**Computed densities of states near the Fermi level of crystals of space group P4/mmm**

For 17 crystals of space group P4/mmm I ran r2SCAN calculations in GPAW. The table gives the resulting densities of states near the Fermi level. The mean atomic mass column comes straight from the formula.

```
crystal     mean atomic mass (u)  DOS within 0.2 eV of the Fermi level (states/eV per atom)
HfGa2Ag                      106                                                      0.296
HfSnSe4                      102                                                      0.546
CaIn2Sn                       97                                                      0.456
Y2GaInAs4                     83                                                      0.388
LuAl2InAs4                    80                                                      0.286
ZrGa5Co                       71                                                      0.342
Al2SbAs                       63                                                      0.486
Mg3Ag2P2Te                    60                                                      0.405
LuFe2BiO6                     59                                                      0.355
MgTaN2                        58                                                      0.171
Al2CuRu                       55                                                      0.357
Al2SnPbO6                     48                                                      0.186
CuGePF                        47                                                      0.145
Ti3GeSnC3                     46                                                      0.228
ZnIn2GeO6                     46                                                      0.133
K2SnPbH6                      41                                                      0.089
K2TiMoO6                      32                                                      0.093
```

Of all entries, HfSnSe4 has the highest density of states near the Fermi level (0.546 states/eV per atom) and K2SnPbH6 the lowest (0.089 states/eV per atom). Where the mean atomic mass is higher, the density of states near the Fermi level is mostly higher as well. HfGa2Ag and Al2SbAs go against this. HfGa2Ag has the higher mean atomic mass (106 u against 63 u), yet its density of states near the Fermi level is lower: 0.296 states/eV per atom against 0.486 states/eV per atom.